**Overview of density of states near the Fermi level and work function for films with (10-10) faces**

For 9 films with (10-10) faces we calculated the density of states near the Fermi level and work function with r2SCAN+rVV10 in VASP, and the results are in the table below. The structures used here come from an earlier relaxation with r2SCAN.

| crystal | crystal structure | film | DOS within 0.2 eV of the Fermi level (states/eV per atom) | work function (eV) |
|---|---|---|---|---|
| Pd6Si2Ge(10-10) | P-62m | 22.7 Å | 0.20 | 4.753 |
| FePdTe2(10-10) | P-3m1 | 10.3 Å | 0.56 | 4.972 |
| TaN(10-10) | P-62m | 16.5 Å | 0.22 | 4.665 |
| RhB(10-10) | NiAs type | 8.7 Å | 0.22 | 4.362 |
| ZrTi2N3(10-10) | P-3m1 | 10.6 Å | 0.45 | 4.094 |
| RhPb(10-10) | P6/mmm | 6.5 Å | 0.76 | 4.092 |
| NbMo2(10-10) | P-3m1 | 15.5 Å | 0.67 | 4.063 |
| AlP(10-10) | NiAs type | 15.5 Å | 0.17 | 6.002 |
| NbN(10-10) | NiAs type | 5.1 Å | 0.72 | 3.736 |

In terms of work function, NbN(10-10) sits at the low end with 3.736 eV and AlP(10-10) at the high end with 6.002 eV. On the whole, the density of states near the Fermi level and the work function move in opposite directions: a higher density of states near the Fermi level tends to come with a smaller work function. FePdTe2(10-10) and RhB(10-10) go the other way. Although the density of states near the Fermi level of FePdTe2(10-10) (0.56 states/eV per atom) is higher than that of RhB(10-10) (0.22 states/eV per atom), the work function of FePdTe2(10-10) (4.972 eV) is larger than that of RhB(10-10) (4.362 eV).